# Crystals of two elements: minimum direct gap and elastic constant C12

Listed: minimum direct gap and elastic constant C12 of 8 crystals of two elements. All values were calculated with r2SCAN+rVV10 in the unnamed plane-wave code.

| crystal | structure | minimum direct gap (eV) | C12 (GPa) |
|---|---|---|---|
| GeTe | R3m | 0.7 | 19.1 |
| SiGe3 | P-4m2 | 0.8 | 22.6 |
| SiGe | zinc blende | 2.2 | 54.4 |
| BaO2 | I4/mmm | 2.6 | 76.6 |
| BP | R3m | 1.0 | 108.7 |
| Al2O3 | R-3c | 7.1 | 164.9 |
| BN | R3m | 5.3 | 203.2 |
| BN | P-6m2 | 5.1 | 205.5 |

Of all entries, the elastic constant C12 is highest for BN (P-6m2), at 205.5 GPa, and lowest for GeTe, at 19.1 GPa. A tendency is seen for the elastic constant C12 to be higher in crystals whose minimum direct gap is larger. Against the tendency, the elastic constant C12 of Al2O3 is lower than that of BN (P-6m2) (164.9 GPa against 205.5 GPa), although Al2O3 has the larger minimum direct gap (7.1 eV against 5.1 eV).